Table of volume per atom and minimum direct gap for crystals of space group R-3m

Calculations with r2SCAN+D3(BJ)-ATM in the unnamed code give the volume per atom and minimum direct gap of the 15 crystals of space group R-3m shown in the table.

| crystal | volume per atom (Å³) | minimum direct gap (eV) |
|---|---|---|
| Ga4C3 | 12.22 | 1.5 |
| Sc3AlN4 | 10.52 | 1.9 |
| Na3AuI4 | 31.36 | 2.0 |
| AlGaAu2O4 | 11.50 | 2.2 |
| HfS2 | 23.06 | 2.4 |
| Na3CuI4 | 29.88 | 2.4 |
| CuScO2 | 12.61 | 2.5 |
| BaSrTe2 | 40.14 | 2.5 |
| Li5NCl2 | 13.21 | 2.8 |
| CdCN2 | 13.10 | 2.8 |
| ScAlN2 | 9.74 | 3.0 |
| Ta2Mo2O11 | 15.45 | 3.1 |
| CdCl2 | 25.03 | 4.4 |
| ZnCl2 | 21.25 | 5.1 |
| CaCl2 | 27.48 | 6.3 |

Within this set, the volume per atom does not follow the minimum direct gap in any clear way. Of all entries, BaSrTe2 has the largest volume per atom (40.14 Å³) and ScAlN2 the smallest (9.74 Å³). Of the crystals in the table, 3 contain aluminium. Their mean volume per atom is 10.59 Å³, against 22.07 Å³ for the others.